In this section we compare 8 crystals of space group R3. With PET-MAD-S 1.6 in UPET, we calculate their minimum optical phonon frequency, elastic constant C33 and density, which the table lists.

```
crystal,min. optical phonon at Γ (cm⁻¹),C33 (GPa),density (g/cm³)
Ga2In2P3F3,31.33,52.52,4.198
Pt4Bi7Sb,42.76,137.82,12.850
Ga7As6P,84.07,135.24,5.123
Al3Pd4Pb,85.49,191.96,9.289
Zr3Ge3N8,90.66,280.66,5.694
MgCdPb2O6,98.80,166.88,8.212
MgCdSn2O6,121.28,197.11,6.466
MgCdGe2O6,137.43,253.63,5.993
```

Crystals with a higher elastic constant C33 tend to have a higher minimum optical phonon frequency as well. Compared with MgCdSn2O6, Zr3Ge3N8 goes against the trend. It has a higher elastic constant C33, 280.66 GPa instead of 197.11 GPa, and still its minimum optical phonon frequency of 90.66 cm⁻¹ is lower than the 121.28 cm⁻¹ of MgCdSn2O6. The elastic constant C33 declines steadily through the series MgCdGe2O6 253.63 GPa, MgCdSn2O6 197.11 GPa, MgCdPb2O6 166.88 GPa, in which one element moves down its group.

Calculations of this kind do not show whether all of these crystals can be made, and some of them exist only on paper.